Crystals that contain lanthanum compared by formation energy and mean nearest-neighbour distance

For 12 crystals that contain lanthanum, the formation energy and mean nearest-neighbour distance below were calculated with PBEsol in the unnamed code. Only the mean atomic mass is taken from the formula. The calculations do not supply it.

```
crystal      structure  mean atomic mass (u)  formation energy (eV/atom)  mean nearest-neighbour distance (Å)
LaBi2             Cmce                   186                      −0.752                               3.1940
La3AgIr8           R3m                   172                      −0.450                               2.7723
La2AuPt3Si4       Amm2                   117                      −0.991                               2.5906
LaGa2Pd2        I4/mmm                    98                      −0.797                               2.6720
LaNbPb2S6         Pmm2                    84                      −0.885                               2.5038
LaZnAl           P-6m2                    77                      −0.379                               2.8439
LaGaNi2Si         I4mm                    71                      −0.684                               2.4776
LaZn3C2         P6/mmm                    60                       0.621                               2.3782
LaDyNi2C4         Amm2                    58                      −0.353                               1.8369
LaOF            P4/nmm                    58                      −3.889                               2.4506
LaAlO3            R-3c                    43                      −3.402                               2.0163
LaY2H6F3          R-3m                    32                      −1.683                               2.1610
```

LaBi2 has the largest mean nearest-neighbour distance in the table, 3.1940 Å. LaDyNi2C4 has the smallest mean nearest-neighbour distance, 1.8369 Å. As a tendency, the mean nearest-neighbour distance is larger where the mean atomic mass is higher.

Compare La2AuPt3Si4 and LaZnAl: La2AuPt3Si4 has the higher mean atomic mass (117 u, 77 u), but the smaller mean nearest-neighbour distance (2.5906 Å, 2.8439 Å). Likewise, LaDyNi2C4 has a higher mean atomic mass than LaY2H6F3, 58 u compared with 32 u, and still its mean nearest-neighbour distance is smaller, 1.8369 Å compared with 2.1610 Å.